**Calculated volume per atom, elastic constant C13 and minimum optical phonon frequency for crystals of two elements**

Listed are 16 crystals of two elements. For each, volume per atom, elastic constant C13 and minimum optical phonon frequency were calculated with PET-OMat-S, using UPET.

```
crystal  structure  volume per atom (Å³)  C13 (GPa)  min. optical phonon at Γ (cm⁻¹)
CoNi2    CdI2 type                  10.8       99.0                            120.8
GdIr3         R-3m                  18.0      129.7                             20.8
ThFe2       I4/mmm                  19.3       53.7                            -31.3
Ta3Mo2      I4/mmm                  17.1      158.4                             67.9
CaSm        P4/mmm                  36.7       19.2                            106.5
Ge3Sb4      P6_3/m                  34.1       21.9                             21.0
SnC4           R3m                   9.5      144.8                             43.5
AgSn3       I4/mmm                  25.3       52.0                             35.1
Ta4W3          R3m                  17.8      162.3                             13.4
Si5Pb         P3m1                  23.4       37.3                             47.8
Si2Sn3         R3m                  29.6       26.9                             24.5
Ag5Pd3      I4/mmm                  16.8      104.0                             72.3
ThNi5       P6/mmm                  13.9      103.7                             65.5
Pt5B        I4/mmm                  14.6      218.9                             20.3
Pt5B4     P6_3/mmc                  11.8      225.9                            -37.0
MnNi2       I4/mmm                  11.7      120.8                            181.2
```

Of all entries, Pt5B4 has the highest elastic constant C13, at 225.9 GPa, and CaSm the lowest, at 19.2 GPa. A higher elastic constant C13 mostly goes with a smaller volume per atom. The tendency does not hold for Ta4W3 compared with CoNi2. Although Ta4W3 has the higher elastic constant C13 (162.3 GPa, against 99.0 GPa for CoNi2), its volume per atom of 17.8 Å³ is larger than the 10.8 Å³ of CoNi2. Imaginary phonon frequencies are stored as negative values. If a structure has at least one, it is not stable in the form listed.